For 9 oxygen interstitials, the table gives density of states near the Fermi level and maximum shift of a host atom. The values come from r2SCAN calculations that I run in VASP 6.6.1.

| crystal | crystal structure | defect | DOS within 0.4 eV of the Fermi level (states/eV per atom) | max. shift of a host atom (Å) |
|---|---|---|---|---|
| Sn | diamond | O interstitial, cell of 33 atoms | 0.1 | 0.443 |
| Hf5CN4 | R-3m | O interstitial, cell of 31 atoms | 0.2 | 0.327 |
| Al3CuRu | I4mm | O interstitial, cell of 26 atoms | 0.2 | 0.539 |
| YB2 | P6/mmm | O interstitial, cell of 25 atoms | 0.3 | 0.427 |
| Zr2CO | P4/mmm | O interstitial, cell of 33 atoms | 0.3 | 0.468 |
| Ti4CN3 | Cmmm | O interstitial, cell of 33 atoms | 0.3 | 0.311 |
| ZrNbCN | P4/mmm | O interstitial, cell of 33 atoms | 0.3 | 0.297 |
| ZrHfMo2Si2 | Pmc2_1 | O interstitial, cell of 25 atoms | 0.4 | 0.191 |
| IrO2 | rutile | O interstitial, cell of 25 atoms | 0.5 | 0.691 |

I see no clear relation between the maximum shift of a host atom and the density of states near the Fermi level in this table.